Data on crystals that contain carbon: c-axis Drude plasma energies

The values in this table are calculated c-axis Drude plasma energies for 11 crystals that contain carbon, obtained with r2SCAN as implemented in the unnamed plane-wave code. Unlike the other columns, the mean atomic mass follows directly from each formula.

```
crystal   structure  mean atomic mass (u)  c-axis Drude plasma energy (eV)
NbVCO          P3m1                  43.0                              2.3
NbSiC2         P3m1                  36.3                              4.2
TiMoC        I4_1md                  51.9                              2.5
TiVC2        P4/mmm                  30.7                              5.8
HfTi2C2N       I4mm                  52.0                              5.3
NbSiC2        P-4m2                  36.3                              3.9
Zr2HfCN2      P-3m1                  66.8                              5.7
Nb2MoCN2      P-6m2                  53.6                              1.1
WSiC2         P-4m2                  59.0                              5.3
Zr2Hf2C      P4/mmm                 110.3                              3.7
Ti3C2         P-3m1                  33.5                              2.3
```

At 5.8 eV, the c-axis Drude plasma energy of TiVC2 is the highest in the table. The lowest is that of Nb2MoCN2, at 1.1 eV. Within this table, the mean atomic mass does not follow the c-axis Drude plasma energy in any clear way. The mean c-axis Drude plasma energy is 2.9 eV for the 4 crystals that contain niobium and 4.4 eV for the others.